Calculations with PBE in the unnamed plane-wave code gave the elastic constant C33, elastic constant C13 and mean nearest-neighbour distance of 10 crystals that contain nitrogen, which are collected in the table.

```
crystal,C33 (GPa),C13 (GPa),mean nearest-neighbour distance (Å)
B2PN (P-4m2),491.34,108.0,1.74
Al2B2AsPN2 (P3m1),354.20,50.6,1.79
AlBAsN (P3m1),330.25,46.2,1.80
Sn3N4 (P31c),177.26,76.7,2.05
Sc4AlN5 (I4/mmm),380.09,117.0,2.15
TiMo2N3 (P-3m1),730.94,194.6,2.16
ZrMoN2 (R-3m),404.50,222.7,2.23
Nb3CN2 (P-6m2),759.77,118.5,2.23
YScInN3 (P3m1),325.76,84.7,2.33
Sr6GaN5 (P6_3/mcm),126.38,24.5,2.37
```

No clear connection between the mean nearest-neighbour distance and the elastic constant C33 is apparent in these data. With a mean nearest-neighbour distance of 2.15 Å, Sc4AlN5 is close to TiMo2N3 (2.16 Å). The elastic constant C33 of the two is nonetheless quite different, 380.09 GPa for Sc4AlN5 and 730.94 GPa for TiMo2N3.